The table lists the minimum direct gap, electron affinity and ionisation energy of 6 films that contain silicon, calculated with optB88-vdW in SIESTA. The geometries used here come from an earlier relaxation with PBE.

```
crystal        crystal structure             film  minimum direct gap (eV)  electron affinity (eV)  ionisation energy (eV)
SiO2(0001)                P3_121            9.2 Å                    3.688                    4.96                    8.62
ZnSiN2(11-20)                R3m            6.1 Å                    1.543                    4.36                    5.84
MgSiN2(010)               Pna2_1            9.7 Å                    3.185                    2.61                    5.59
SiC(110)             zinc blende  9.3 Å, H-capped                    2.193                    3.15                    5.34
SiGe5(010)                  Imm2  6.1 Å, H-capped                    1.694                    3.63                    4.89
ZrSiC2(11-20)             P6_3mc            6.6 Å                    0.964                    2.72                    3.43
```

The minimum direct gap ranges from 0.964 eV for ZrSiC2(11-20) to 3.688 eV for SiO2(0001). On the whole, the ionisation energy increases with the minimum direct gap, though the trend admits exceptions. SiC(110) has a larger minimum direct gap than ZnSiN2(11-20) (2.193 eV against 1.543 eV), yet its ionisation energy is lower, at 5.34 eV against 5.84 eV.